### Crystals of space group Pmm2 that contain arsenic: lattice parameter a and minimum direct gap

Here we have calculated the lattice parameter a and minimum direct gap for 7 crystals of space group Pmm2 that contain arsenic, using LDA as the method and GPAW as the program, and collected the results in a table.

| crystal | a (Å) | minimum direct gap (eV) |
|---|---|---|
| In4AsP3 | 4.15 | 0.33 |
| Al4Sb2AsP | 4.11 | 0.61 |
| GaInAsP | 4.03 | 0.31 |
| Al4SbAsP2 | 3.99 | 0.65 |
| Al5GaAs6 | 3.99 | 1.30 |
| B4SbAsP2 | 3.33 | 0.83 |
| AlB3As2N2 | 3.13 | 0.99 |

Of all the crystals listed, Al5GaAs6 has the largest minimum direct gap (1.30 eV) and GaInAsP the smallest (0.31 eV). As a rule of thumb for this table, a larger lattice parameter a mostly comes with a smaller minimum direct gap, even if not every pair of crystals follows it. Not every pair follows the trend, however. Al5GaAs6 has a larger lattice parameter a than B4SbAsP2, with 3.99 Å compared with 3.33 Å, but its minimum direct gap of 1.30 eV is larger than the 0.83 eV of B4SbAsP2. GaInAsP and Al5GaAs6 are close in lattice parameter a, at 4.03 Å and 3.99 Å, but they differ clearly in minimum direct gap, which is 0.31 eV for GaInAsP and 1.30 eV for Al5GaAs6.